**Calculated band gaps for crystals that contain bromine**

For 9 crystals that contain bromine, the band gaps given here come from MS2 calculations run in GPAW 26.7.0. The geometries were relaxed with PBEsol prior to these calculations. Values of mean atomic mass come from the chemical formula rather than from the calculations.

| crystal | structure | band gap (eV) | mean atomic mass (u) |
|---|---|---|---|
| Tl3IBr2 | P-6m2 | 1.8 | 149.97 |
| RbAuBr4 | P2_1/c | 1.9 | 100.34 |
| CsZnBr3 | P6_3/mmc | 3.7 | 87.60 |
| TlPbBr3 | cubic perovskite | 1.4 | 130.26 |
| Au2BrCl | Amm2 | 0.0 | 127.32 |
| Ca2Br3Cl | Pm | 5.2 | 59.22 |
| CsRbZn2Br6 | P-6m2 | 3.6 | 82.86 |
| In3IBr2 | P-6m2 | 0.9 | 105.19 |
| Ag3IBr2 | P-6m2 | 0.7 | 101.72 |

The band gaps span 0.0 eV (Au2BrCl) to 5.2 eV (Ca2Br3Cl). A higher mean atomic mass generally goes with a smaller band gap across these crystals. Tl3IBr2 and Ag3IBr2 go against this tendency: Tl3IBr2 has the higher mean atomic mass (149.97 u against 101.72 u), yet its band gap is larger (1.8 eV against 0.7 eV). The 3 crystals that contain iodine have a mean band gap of 1.1 eV, the others one of 2.6 eV.